Calculated minimum optical phonon frequency, transverse speed of sound, c-axis lattice thermal conductivity at 300 K and longitudinal speed of sound, crystals of space group R-3m

This entry records the minimum optical phonon frequency, transverse speed of sound, c-axis lattice thermal conductivity at 300 K and longitudinal speed of sound of 6 crystals of space group R-3m. The values came from PBEsol calculations run in VASP.

| crystal | min. optical phonon at Γ (cm⁻¹) | transverse speed of sound (km/s) | c-axis lattice thermal conductivity at 300 K (W/(m K)) | longitudinal speed of sound (km/s) |
|---|---|---|---|---|
| TlBiS2 | 42.9 | 1.81 | 1.0 | 3.3 |
| Ca2AsBr | 67.5 | 2.44 | 1.2 | 4.2 |
| YTlTe2 | 46.9 | 1.77 | 1.2 | 3.1 |
| RbBiSe2 | 56.2 | 1.82 | 1.3 | 3.2 |
| Sr2PBr | 70.7 | 2.30 | 1.3 | 4.0 |
| KLaS2 | 94.9 | 2.59 | 1.9 | 4.5 |

Of the crystals in the table, KLaS2 had the highest transverse speed of sound (2.59 km/s) and YTlTe2 the lowest transverse speed of sound (1.77 km/s). The table showed a tendency for the transverse speed of sound to be higher in crystals whose longitudinal speed of sound was higher. Against this tendency, the transverse speed of sound of TlBiS2 (1.81 km/s) was lower than that of RbBiSe2 (1.82 km/s), even though TlBiS2 had the higher longitudinal speed of sound (3.3 km/s against 3.2 km/s).